### Point defects in crystals that contain carbon: calculated density of states near the Fermi level, distance to the site's neighbours and change in volume per atom

Each of the 11 point defects in crystals that contain carbon in the table was calculated with PBE in the unnamed plane-wave code, and the columns give the resulting density of states near the Fermi level, distance to the site's neighbours and change in volume per atom.

```
crystal	crystal structure	defect	DOS within 0.4 eV of the Fermi level (states/eV per atom)	mean distance to neighbours (Å)	change in volume (%)
TaCrMoC3	P3m1	11.1% V, +1% biaxial strain in the (0001) plane	0.52	2.16	-0.3
TiTaV2C4	P2/c	25% Cr	0.44	2.11	-0.4
TiNb5C3N3	Cm	16.7% O	0.38	2.34	0.2
Nb2AlC	P6_3/mmc	12.5% B	0.37	2.22	0.6
V3Al3C4O4	Pm	25% F	0.31	2.06	1.1
TiTa3C4	Pmmm	Sc-doped, cell of 32 atoms	0.30	2.26	0.4
Zr3Ta2C5	R-3m	5% N	0.27	2.32	-0.4
Zr2CN	P4/mmm	8.33% Hf	0.25	2.34	-0.3
GePb3C2	P3m1	12.5% B	0.23	2.39	-0.2
Si3Ge4Sn2C	Imm2	Al-doped, cell of 30 atoms	0.17	2.45	0.5
Hf4C3N	R-3m	25% Zr, −0.5% biaxial strain in the (0001) plane	0.16	2.34	0.5
```

The highest density of states near the Fermi level in the table belongs to TaCrMoC3 with 11.1% V (0.52 states/eV per atom), the lowest to Hf4C3N with 25% Zr (0.16 states/eV per atom). Most crystals with a larger distance to the site's neighbours show a lower density of states near the Fermi level, although the pattern is not strict. The tendency does not hold for TiNb5C3N3 with 16.7% O and Sc-doped TiTa3C4. With 2.34 Å against 2.26 Å, TiNb5C3N3 with 16.7% O leads in distance to the site's neighbours, while its density of states near the Fermi level of 0.38 states/eV per atom is higher than the 0.30 states/eV per atom of Sc-doped TiTa3C4. For the 4 crystals that contain tantalum, the mean density of states near the Fermi level comes to 0.38 states/eV per atom. The remaining crystals average 0.27 states/eV per atom.